# Calculated band gaps of crystals of space group R32 that contain oxygen

In this section I turn to 7 crystals of space group R32 that contain oxygen. Their band gaps, as listed below, come from calculations with MS2 that I carried out in GPAW 26.7.0. The atomic positions and cell shapes are those obtained by an earlier relaxation with PBEsol. I have included the mean atomic mass for reference. It is taken from the formula, not computed.

<table>
<tr><th>crystal</th><th>mean atomic mass (u)</th><th>band gap (eV)</th></tr>
<tr><td>LaLuAl2O6</td><td>46.38</td><td>5.3</td></tr>
<tr><td>LaYAl2O6</td><td>37.78</td><td>4.9</td></tr>
<tr><td>AlGaO3</td><td>28.94</td><td>4.4</td></tr>
<tr><td>ScGaO3</td><td>32.54</td><td>4.2</td></tr>
<tr><td>YAl2GaO6</td><td>30.86</td><td>3.0</td></tr>
<tr><td>AlInO3</td><td>37.96</td><td>2.8</td></tr>
<tr><td>Ta2CuAgO6</td><td>62.93</td><td>0.8</td></tr>
</table>

I can see no clear relation between band gap and mean atomic mass in this table. The band gap ranges from 0.8 eV for Ta2CuAgO6 to 5.3 eV for LaLuAl2O6.